# Indium-doped crystals: substitution energy and distance to the site's neighbours

None of the values in this table are measured. The substitution energy and distance to the site's neighbours of these 9 indium-doped crystals come from PET-OMat-S calculations carried out in UPET 0.3.1.

\begin{tabular}{lrrrr}
\hline
crystal & crystal structure & defect & substitution energy (eV) & mean distance to neighbours (Å) \\
\hline
SiGe2Sn & P3m1 & In-doped, cell of 32 atoms & 0.33 & 2.6149 \\
SiGe & zinc blende & In-doped, cell of 54 atoms & 0.86 & 2.5751 \\
BeCdSn2P4 & I-4 & In-doped, cell of 32 atoms & 0.21 & 2.5510 \\
GaAlP2 & I-42d & In-doped, cell of 32 atoms & 0.94 & 2.5273 \\
Si5GeSnC5 & P3m1 & In-doped, cell of 36 atoms & 1.58 & 2.2352 \\
HfGeSn2O8 & Immm & In-doped, cell of 24 atoms & 2.12 & 2.1595 \\
ScZnAlO4 & R3m & In-doped, −3\% biaxial strain in the (0001) plane, cell of 28 atoms & 1.72 & 2.0961 \\
HgSiN2 & R3m & In-doped, cell of 28 atoms & 1.27 & 2.0601 \\
AlGaB2N4 & Cm & In-doped, cell of 32 atoms & 2.96 & 2.0309 \\
\hline
\end{tabular}

A higher substitution energy usually goes with a smaller distance to the site's neighbours in this table. This is a tendency, and it has exceptions. A counterexample is In-doped HfGeSn2O8, which has a higher substitution energy than In-doped HgSiN2 (2.12 eV against 1.27 eV) and still a distance to the site's neighbours that is larger (2.1595 Å against 2.0601 Å). The distance to the site's neighbours runs from 2.0309 Å for In-doped AlGaB2N4 up to 2.6149 Å for In-doped SiGe2Sn.